# Bulk modulus, mean nearest-neighbour distance and Young's modulus of crystals of space group Pm

SevenNet-0+D3(BJ) calculations in SevenNet supply the bulk modulus, mean nearest-neighbour distance and Young's modulus for the 14 crystals of space group Pm of this table.

| crystal | bulk modulus (GPa) | mean nearest-neighbour distance (Å) | Young's modulus (GPa) |
|---|---|---|---|
| W4Te3S5 | 49.06 | 2.486 | 41 |
| Bi4Sb4Te5SeS6 | 42.25 | 2.814 | 34 |
| Mo4Te3Se5 | 52.17 | 2.570 | 45 |
| Hf2Ti2BrN4Cl3 | 38.31 | 2.195 | 60 |
| Al8As3P5 | 88.65 | 2.375 | 85 |
| Mg2CdSnO4 | 96.63 | 2.090 | 103 |
| Ga8As3P5 | 74.74 | 2.373 | 78 |
| In8As3P5 | 59.01 | 2.558 | 62 |
| Li8Ge2SO7 | 71.90 | 1.871 | 94 |
| CdHg5Se3S3 | 50.84 | 2.593 | 21 |
| ScBi2SbTe4Se2 | 37.20 | 2.888 | 31 |
| Mg3Zn4CdO8 | 126.15 | 1.990 | 102 |
| Ga2BP3 | 91.55 | 2.127 | 89 |
| Mo4TeSe7 | 57.68 | 2.546 | 46 |

At 2.888 Å, the mean nearest-neighbour distance of ScBi2SbTe4Se2 is the largest in the table. That of Li8Ge2SO7, at 1.871 Å, is the smallest. The Young's modulus mostly falls as the mean nearest-neighbour distance rises across the table. Al8As3P5 has a larger mean nearest-neighbour distance than Hf2Ti2BrN4Cl3 (2.375 Å against 2.195 Å). Its Young's modulus, at 85 GPa, is nevertheless higher than the 60 GPa of Hf2Ti2BrN4Cl3. The series Al8As3P5 2.375 Å, Ga8As3P5 2.373 Å, In8As3P5 2.558 Å changes a single element down its group, and the mean nearest-neighbour distance changes direction along the way.